# Crystals that contain oxygen: effective electron mass and band gap

For 13 crystals that contain oxygen, the effective electron mass and band gap were calculated with PBEsol. The calculations were run in Elk 10.4.9, and the results are collected in the table below. The crystal structures had been relaxed with PBE before these calculations.

| crystal | electron mass (mₑ) | band gap (eV) |
|---|---|---|
| YNbO4 (Cmmm) | 0.871 | 2.2 |
| TiSiO4 (Cmmm) | 0.803 | 1.0 |
| Y2O3 (P-3m1) | 0.778 | 4.1 |
| Y2SeO2 (P-3m1) | 0.632 | 2.0 |
| BaSrZrTiO6 (F-43m) | 0.605 | 2.3 |
| BaTiO3 (cubic perovskite) | 0.583 | 1.7 |
| CaO (rock salt) | 0.564 | 3.6 |
| CaHfO3 (cubic perovskite) | 0.467 | 3.6 |
| YAlO3 (P3m1) | 0.385 | 2.5 |
| MgO (rock salt) | 0.335 | 4.4 |
| RbKSn2O3 (R-3m) | 0.313 | 1.1 |
| K2Sn2O3 (R-3m) | 0.305 | 1.2 |
| Na2Sn2O3 (R-3m) | 0.300 | 1.5 |

The effective electron mass ranges from 0.300 mₑ for Na2Sn2O3 to 0.871 mₑ for YNbO4. Knowing the effective electron mass of a crystal in this table says little about its band gap. Averaged over the 3 crystals that contain tin, the effective electron mass is 0.306 mₑ. The remaining crystals average 0.602 mₑ.